The following table gives the maximum shift of a host atom and density of states near the Fermi level for 6 iron vacancies. These values come from PBEsol calculations carried out in VASP 6.6.1.

\begin{tabular}{lrrrr}
\hline
crystal & crystal structure & defect & max. shift of a host atom (Å) & DOS within 0.4 eV of the Fermi level (states/eV per atom) \\
\hline
FeNi & WC type & Fe vacancy, cell of 35 atoms & 0.04 & 1.1 \\
NbFeB & P-62m & Fe vacancy, cell of 26 atoms & 0.10 & 0.6 \\
MnFeNi & P3m1 & Fe vacancy, cell of 26 atoms & 0.05 & 1.5 \\
FePdSi4 & R-3m & Fe vacancy, cell of 23 atoms & 0.48 & 0.4 \\
FeN & I-4m2 & Fe vacancy, +2.4\% biaxial strain in the (001) plane, cell of 31 atoms & 0.28 & 0.5 \\
Zr2Fe & I4/mcm & Fe vacancy, cell of 23 atoms & 0.03 & 1.2 \\
\hline
\end{tabular}

The density of states near the Fermi level mostly decreases as the maximum shift of a host atom increases. The Fe vacancy in MnFeNi departs from this trend. Its maximum shift of a host atom is larger than that of the Fe vacancy in FeNi (0.05 Å against 0.04 Å), yet its density of states near the Fermi level is higher (1.5 states/eV per atom against 1.1 states/eV per atom). Values of the maximum shift of a host atom lie between 0.03 Å, for the Fe vacancy in Zr2Fe, and 0.48 Å, for the Fe vacancy in FePdSi4.